Computed work function, density of states near the Fermi level and mean nearest-neighbour distance of films with (10-10) faces that contain palladium

Here we gather the calculated work function, density of states near the Fermi level and mean nearest-neighbour distance of 10 films with (10-10) faces that contain palladium. Every value was obtained with r2SCAN using the unnamed plane-wave code.

| crystal | crystal structure | film | work function (eV) | DOS within 0.2 eV of the Fermi level (states/eV per atom) | mean nearest-neighbour distance (Å) |
|---|---|---|---|---|---|
| Pd(10-10) | hcp | 4.8 Å | 5.2 | 1.72 | 2.685 |
| Ag2Pd7(10-10) | P-31m | 8.3 Å | 4.6 | 1.44 | 2.698 |
| CuPd(10-10) | – | 9 Å, Cu at the surface | 4.8 | 0.65 | 2.532 |
| CoPdO2(10-10) | R-3m | 5.0 Å | 5.8 | 0.55 | 1.857 |
| Pd2Te3(10-10) | R-3 | 8.1 Å | 4.8 | 0.52 | 2.620 |
| AuPd2Te6(10-10) | P-31m | 12.3 Å | 4.9 | 0.49 | 2.647 |
| Pd3Te4Se2(10-10) | – | 11 Å, Se at the surface | 5.4 | 0.47 | 2.630 |
| Co2PdSi6(10-10) | P-3m1 | 6.5 Å | 5.0 | 0.43 | 2.281 |
| TiPdGe(10-10) | P-62m | 18.9 Å | 4.4 | 0.43 | 2.550 |
| Pd3Te4S2(10-10) | – | 11 Å, S at the surface | 5.4 | 0.42 | 2.558 |

Comparing the mean nearest-neighbour distance with the work function across the table, we find no consistent pattern connecting them. Although TiPdGe(10-10) and Pd3Te4S2(10-10) hardly differ in mean nearest-neighbour distance (2.550 Å and 2.558 Å), they are clearly apart in work function, the values being 4.4 eV for TiPdGe(10-10) and 5.4 eV for Pd3Te4S2(10-10). The two ends of the table in work function are CoPdO2(10-10), with 5.8 eV, and TiPdGe(10-10), with 4.4 eV, the former having the largest work function and the latter the smallest work function.